**Films with (10-10) faces: calculated surface energy and mean nearest-neighbour distance**

For 15 films with (10-10) faces, the surface energy and mean nearest-neighbour distance given below were computed with SevenNet at the SevenNet-l3i5 level.

| crystal | crystal structure | film | surface energy (J/m²) | mean nearest-neighbour distance (Å) |
|---|---|---|---|---|
| MgTe(10-10) | NiAs type | 7.2 Å | 0.3 | 2.952 |
| BaAu5(10-10) | P6/mmm | 16.0 Å | 0.6 | 2.884 |
| LaInPd2(10-10) | P6_3/mmc | 12.0 Å | 1.0 | 2.810 |
| HgTe(10-10) | P3_121 | 14.9 Å | 0.1 | 2.748 |
| Zr3Te2S(10-10) | R32 | 7.4 Å | 0.7 | 2.714 |
| Ti(10-10) | P6/mmm | 14.5 Å | 1.6 | 2.643 |
| InAs(10-10) | wurtzite | 11.2 Å | 0.4 | 2.643 |
| In3Ni2(10-10) | P-3m1 | 11.3 Å | 0.9 | 2.604 |
| CoRu(10-10) | P-3m1 | 9.2 Å | 3.3 | 2.468 |
| AlAs(10-10) | wurtzite | 3.5 Å | 0.5 | 2.421 |
| Ni3W2Si(10-10) | P6_3/mmc | 8.2 Å | 3.2 | 2.420 |
| HfN(10-10) | NiAs type | 5.4 Å | 2.0 | 2.188 |
| TiTaB2(10-10) | R-3m | 3.7 Å | 2.3 | 1.978 |
| Cr2C(10-10) | P-3m1 | 12.1 Å | 2.9 | 1.949 |
| Al5GaN6(10-10) | P31m | 9.4 Å | 2.2 | 1.858 |

The data indicate an inverse tendency: where the mean nearest-neighbour distance is larger, the surface energy is mostly lower. One departure from the trend concerns LaInPd2(10-10) and AlAs(10-10): the mean nearest-neighbour distance of LaInPd2(10-10) is larger (2.810 Å versus 2.421 Å), yet its surface energy (1.0 J/m²) is higher than that of AlAs(10-10) (0.5 J/m²). Although AlAs(10-10) and Ni3W2Si(10-10) have nearly the same mean nearest-neighbour distance (2.421 Å and 2.420 Å), their surface energy differs clearly, at 0.5 J/m² and 3.2 J/m². The mean nearest-neighbour distance ranges from 1.858 Å for Al5GaN6(10-10) to 2.952 Å for MgTe(10-10).